Survey of crystals with the rock-salt structure with respect to band gaps

For 8 crystals with the rock-salt structure, the band gaps were calculated with LDA using FLEUR. The results are collected in the following table. The atomic positions and cell parameters were fixed at the result of a preceding relaxation with r2SCAN+rVV10. The mean atomic mass is obtained from the composition and does not depend on the calculations.

| crystal | band gap (eV) | mean atomic mass (u) |
|---|---|---|
| NiO | 0.0 | 37.35 |
| SrO | 3.2 | 51.81 |
| GeS | 0.0 | 52.34 |
| CdO | 0.0 | 64.20 |
| CsF | 5.2 | 75.95 |
| GeTe | 0.3 | 100.11 |
| HgS | 0.0 | 116.33 |
| TlI | 1.8 | 165.64 |

Sorting the crystals by band gap does not bring out any consistent trend in the mean atomic mass.